## Computed mean nearest-neighbour distance, density and band gap of crystals that contain hafnium

The mean nearest-neighbour distance, density and band gap shown here for 11 crystals that contain hafnium come from PBEsol calculations run in SIESTA 5.4.2.

```
crystal            mean nearest-neighbour distance (Å)  density (g/cm³)  band gap (eV)
HfTiNb2Ge8 (C222)                                 2.65              8.4            0.0
ZrHfGe2O8 (P2)                                    1.94              6.0            3.2
ScHfSb (P4/nmm)                                   2.93              8.6            0.0
Hf2InCuO6 (R3)                                    2.04              8.5            1.0
HfTiO4 (Cmmm)                                     1.98              7.1            2.1
HfSi2O6 (C222)                                    1.66              3.6            5.0
Hf3SiO8 (R-3)                                     1.90              9.3            3.0
HfTa (P4/mmm)                                     2.91             15.2            0.0
HfS2 (Fd-3m)                                      2.53              6.1            0.3
ZrHfO4 (Cmmm)                                     2.08              7.4            3.5
HfNbP2 (P-6m2)                                    2.52              8.3            0.0
```

A mean band gap of 3.0 eV is found for the 6 crystals that contain oxygen, against 0.1 eV for the others. Where the band gap is larger, the mean nearest-neighbour distance tends to be smaller. One exception is ZrHfO4: its band gap is larger than that of HfTiO4 (3.5 eV against 2.1 eV), yet its mean nearest-neighbour distance is larger (2.08 Å against 1.98 Å).